Listed: maximum zone-centre phonon frequency without LO shift and density of states near the Fermi level of 10 crystals that contain carbon. All values were calculated with AM05 in VASP 6.6.1.

| crystal | structure | max. phonon at Γ, no LO shift (cm⁻¹) | DOS within 0.2 eV of the Fermi level (states/eV per atom) |
|---|---|---|---|
| TaC | rock salt | 566 | 0.306 |
| TiC | rock salt | 547 | 0.152 |
| NbC | rock salt | 546 | 0.366 |
| ZrC | rock salt | 442 | 0.154 |
| HfC | rock salt | 454 | 0.144 |
| Cd2C | antifluorite | 164 | 0.121 |
| NiC | rock salt | 116 | 0.645 |
| MoC | rock salt | 409 | 0.611 |
| VC | rock salt | 576 | 0.543 |
| Mo2C | CdI2 type | 630 | 0.467 |

Maximum zone-centre phonon frequency without LO shift: maximum for Mo2C (630 cm⁻¹), minimum for NiC (116 cm⁻¹). Sorting by the density of states near the Fermi level gives no clear ordering of the maximum zone-centre phonon frequency without LO shift.